## Crystals that contain silver: density of states near the Fermi level and maximum atomic orbital moment

The table lists the density of states near the Fermi level and maximum atomic orbital moment of 6 crystals that contain silver, all calculated with PBEsol+SOC in VASP. Relaxation of the crystal structures had been done beforehand with r2SCAN.

| crystal | structure | DOS within 0.2 eV of the Fermi level (states/eV per atom) | max. orbital moment of an atom (μB) |
|---|---|---|---|
| MnCuAgSnSe4 | I-4 | 0.112 | 0.016 |
| Mn2GaAgTe4 | I-42m | 0.122 | 0.030 |
| TlFeAg2S4 | I-4 | 0.424 | 0.052 |
| Al2Ni2Cu3Ag3 | Pm | 0.561 | 0.025 |
| NiAgO2 | R-3m | 0.583 | 0.048 |
| Ag4Mo | I4/m | 0.598 | 0.070 |

The density of states near the Fermi level ranges from 0.112 states/eV per atom for MnCuAgSnSe4 to 0.598 states/eV per atom for Ag4Mo. Crystals with a higher density of states near the Fermi level mostly have a larger maximum atomic orbital moment as well. With a density of states near the Fermi level of 0.561 states/eV per atom, Al2Ni2Cu3Ag3 exceeds Mn2GaAgTe4 (0.122 states/eV per atom) in this respect, yet the maximum atomic orbital moment of Al2Ni2Cu3Ag3, 0.025 μB, is smaller than that of Mn2GaAgTe4, 0.030 μB.